The following table gives the band gaps of 13 crystals of space group Cm. The values are results of WC calculations carried out in GPAW 26.7.0. Geometries were taken from a prior relaxation with PBE. Mean atomic masses were obtained from the formulae rather than computed.

```
crystal       mean atomic mass (u)  band gap (eV)
AlGa4InSb6                    95.9          0.000
Al4In4P7N                     49.9          0.000
TaNb2N3                       68.1          0.000
HfMo2N3                       68.7          0.000
Pd3Pt5Si4Ge4                 106.1          0.000
NiIr2RuSi8                    64.1          0.000
Ge2Bi2Te4S                   122.9          0.213
YInB2N4                       35.2          0.625
Al3GaB2P6                     29.8          0.634
GaInO3                        46.5          0.875
Ag10P2S8ICl3                  67.9          1.137
GaAlN2                        31.2          2.772
Sc2AlGaO6                     28.3          3.584
```

On the whole, the mean atomic mass is lower where the band gap is larger. Ge2Bi2Te4S and Al4In4P7N do not fit the pattern. With 0.213 eV, Ge2Bi2Te4S has a larger band gap than Al4In4P7N with 0.000 eV, yet the mean atomic mass of Ge2Bi2Te4S (122.9 u) is higher than that of Al4In4P7N (49.9 u). Dividing the table by whether the crystals contain gallium gives a mean band gap of 1.573 eV for the 5 that do and 0.247 eV for those that do not. It is common for WC to give band gaps below the measured values.